Calculated mean nearest-neighbour distance and density of crystals that contain copper

The table lists mean nearest-neighbour distance and density for 9 crystals that contain copper, calculated with r2SCAN0 in VASP 6.6.1.

| crystal | structure | mean nearest-neighbour distance (Å) | density (g/cm³) |
|---|---|---|---|
| In2CuAgSe4 | I-4 | 2.517 | 5.677 |
| AlCuTe2 | I-42d | 2.600 | 5.268 |
| TlCu2BSe4 | I-4 | 2.237 | 6.559 |
| InCuSe2 | I-42d | 2.478 | 5.718 |
| Cu2S | Pn-3m | 2.137 | 4.397 |
| Cu2Se | Pn-3m | 2.252 | 4.862 |
| CuBSe2 | I-42d | 2.153 | 5.751 |
| ZnCu2GeSe2S2 | Fmm2 | 2.300 | 5.040 |
| Cu2HgSiSe4 | I-42m | 2.364 | 6.243 |

At the top in density stands TlCu2BSe4 with 6.559 g/cm³, at the bottom Cu2S with 4.397 g/cm³. In this set, densities do not follow mean nearest-neighbour distances in any clear way.